Computed band gap and mean nearest-neighbour distance in crystals that contain hafnium

For 13 crystals that contain hafnium I calculated the band gap and mean nearest-neighbour distance with rMS-RPBEl, using VASP, and the following table sets out the results. The column with the mean atomic mass needs no calculation, since the formula already fixes it. Keep in mind that some of these crystals exist only on paper, and calculations like these do not show which of them can be made.

| crystal | band gap (eV) | mean nearest-neighbour distance (Å) | mean atomic mass (u) |
|---|---|---|---|
| HfGeO4 (Cmmm) | 1.9 | 1.9503 | 52.5 |
| Zr2HfTiO8 (C222) | 3.3 | 2.0251 | 44.7 |
| Zr2HfTiS2O6 (C2) | 1.5 | 2.0298 | 47.4 |
| Zr2HfTiS4O4 (C2) | 0.8 | 2.1147 | 50.1 |
| HfPbO3 (R3m) | 3.2 | 2.1175 | 86.7 |
| HfTi2C3 (Immm) | 0.0 | 2.1970 | 51.7 |
| Zr2HfTiS6O2 (C2) | 1.0 | 2.2136 | 52.8 |
| Ba2HfTaO6 (Fm-3m) | 0.0 | 2.2290 | 73.0 |
| Sc2HfN3 (P-3m1) | 0.0 | 2.2468 | 51.7 |
| HfS2 (Pca2_1) | 1.4 | 2.5254 | 80.9 |
| Mg2HfGeSe6 (R3) | 0.2 | 2.6287 | 77.4 |
| Hf2Co (I4/mcm) | 0.0 | 2.6672 | 138.6 |
| HfInCu2 (Heusler) | 0.0 | 2.7495 | 105.1 |

With 2.0251 Å and 2.0298 Å, Zr2HfTiO8 and Zr2HfTiS2O6 are almost equal in mean nearest-neighbour distance. Their band gap, however, is 3.3 eV and 1.5 eV. As a rough rule, the larger the mean nearest-neighbour distance, the smaller the band gap, with some exceptions. I would point to HfS2 and HfTi2C3 as a case that goes against this. Although HfS2 has the larger mean nearest-neighbour distance (2.5254 Å, compared with 2.1970 Å), its band gap (1.4 eV) is larger than that of HfTi2C3 (0.0 eV). The 7 crystals that contain oxygen have a mean band gap of 1.7 eV, the others one of 0.3 eV.